**A comparison of minimum direct gap, effective hole mass, effective electron mass and formation energy in crystals that contain thallium**

For this report, 10 crystals that contain thallium were studied. Their minimum direct gap, effective hole mass, effective electron mass and formation energy, as calculated with r2SCAN in VASP 6.6.1, are shown in the table.

| crystal | structure | minimum direct gap (eV) | hole mass (mₑ) | electron mass (mₑ) | formation energy (eV/atom) |
|---|---|---|---|---|---|
| TlGeI3 | R3m | 1.09 | 0.19 | 0.33 | -0.5926 |
| TlPbBr3 | R-3c | 2.74 | 0.33 | 0.66 | -1.1200 |
| Tl2AgBiCl6 | Fm-3m | 2.52 | 0.42 | 0.39 | -1.0450 |
| Tl3AsSe3 | R3m | 1.00 | 0.45 | 0.35 | -0.3846 |
| TlCl | rock salt | 2.72 | 0.48 | 0.35 | -1.1575 |
| Tl2SnBiAsS6 | P3 | 1.41 | 1.10 | 0.41 | -0.4087 |
| Tl3GeF7 | P4/mbm | 3.94 | 1.17 | 0.51 | -2.3473 |
| KTlI2 | P-3m1 | 3.42 | 1.17 | 0.39 | -1.3303 |
| KTlCl2 | P-3m1 | 4.18 | 1.31 | 0.47 | -1.6682 |
| TaTl3O4 | I-43m | 3.16 | 1.48 | 0.45 | -1.6877 |

KTlCl2 has the largest minimum direct gap in the table (4.18 eV), while the smallest minimum direct gap belongs to Tl3AsSe3 (1.00 eV). Crystals with a larger minimum direct gap mostly have a lower formation energy, although this is a tendency and not a strict rule. TlPbBr3 departs from this tendency: its minimum direct gap is larger than that of TlCl (2.74 eV against 2.72 eV), yet its formation energy is higher (-1.1200 eV/atom against -1.1575 eV/atom).